Maximum shift of a host atom and defect formation energy for nickel vacancies

Calculations with PBE in the unnamed plane-wave code provided the maximum shift of a host atom and defect formation energy for the 9 nickel vacancies in the following table.

| crystal | crystal structure | defect | max. shift of a host atom (Å) | defect formation energy (eV) |
|---|---|---|---|---|
| CoNiSi4 | Imma | Ni vacancy (site 2 of 2), cell of 23 atoms | 0.241 | 2.63 |
| ZrNiRuSi2 | I-4m2 | Ni vacancy, cell of 24 atoms | 0.240 | 2.20 |
| HfNiO3 | R-3 | Ni vacancy, cell of 39 atoms | 0.226 | 2.02 |
| Ni2B | I4/mcm | Ni vacancy, cell of 23 atoms | 0.139 | 1.56 |
| Zr2Ni | I4/mcm | Ni vacancy, cell of 23 atoms | 0.073 | 1.96 |
| NiPtSi | P3m1 | Ni vacancy (13-fold site), cell of 23 atoms | 0.057 | 0.89 |
| Co3Ni3P4 | Pmm2 | Ni vacancy (11-fold site), cell of 29 atoms | 0.056 | 1.17 |
| Fe2CoNi5 | Pmmm | Ni vacancy (site 4 of 4), cell of 31 atoms | 0.053 | 1.92 |
| Al2NiRu | P4/mmm | Ni vacancy, cell of 31 atoms | 0.048 | 1.39 |

The maximum shift of a host atom ranges from 0.048 Å for the Ni vacancy in Al2NiRu to 0.241 Å for the Ni vacancy in CoNiSi4. Where the defect formation energy is higher, the maximum shift of a host atom is in most cases larger too. One case against the tendency: the Ni vacancy in Fe2CoNi5, with a higher defect formation energy than the Ni vacancy in NiPtSi (1.92 eV against 0.89 eV), has a maximum shift of a host atom of 0.053 Å, which is smaller than the 0.057 Å of the Ni vacancy in NiPtSi. Averaged over the 3 crystals that contain silicon, the maximum shift of a host atom is 0.179 Å, compared with 0.099 Å for the rest. Defect energies refer to neutral defects, with atoms exchanged with the pure elements.